### Mean nearest-neighbour distance and density across crystals that contain tantalum

Using SevenNet 0.13.0 with SevenNet-l3i5, we computed the mean nearest-neighbour distance and density of 14 crystals that contain tantalum. The table summarizes the results. The mean atomic mass column is taken from the formulas rather than computed.

| crystal | structure | mean nearest-neighbour distance (Å) | density (g/cm³) | mean atomic mass (u) |
|---|---|---|---|---|
| TaAlO4 | Cmmm | 1.9545 | 7.115 | 45 |
| Ta2O5 | Pmmn | 1.9294 | 7.400 | 63 |
| Sr2ScTaO6 | Pmm2 | 2.1317 | 6.023 | 50 |
| Ta2VSi6 | Fmmm | 2.6263 | 7.590 | 65 |
| Ba3SrTa2O9 | P-3m1 | 2.1986 | 6.908 | 67 |
| Ta3Mo2 | Fmmm | 2.7519 | 14.121 | 147 |
| TaAsP | P2/m | 2.5345 | 9.224 | 96 |
| Sr2TaFeO6 | P4/mmm | 2.1279 | 6.448 | 51 |
| TaNbCN | Imm2 | 2.2483 | 10.927 | 75 |
| TaCo3 | Cu3Au type | 2.5747 | 12.306 | 89 |
| Ta4Nb2C3N3 | P-62m | 2.2474 | 12.054 | 82 |
| TaNi3 | I4/mmm | 2.5658 | 12.000 | 89 |
| Na6TaNbO16 | C2 | 1.7757 | 3.415 | 28 |
| TiTa2NbC4 | C2/m | 2.2184 | 10.338 | 69 |

Broadly, a higher mean atomic mass goes with a larger mean nearest-neighbour distance in this set. Despite a mean atomic mass of 82 u, higher than the 65 u of Ta2VSi6, Ta4Nb2C3N3 has a mean nearest-neighbour distance of 2.2474 Å, which is smaller than the 2.6263 Å of Ta2VSi6. In this set, the mean nearest-neighbour distance is largest for Ta3Mo2 (2.7519 Å) and smallest for Na6TaNbO16 (1.7757 Å).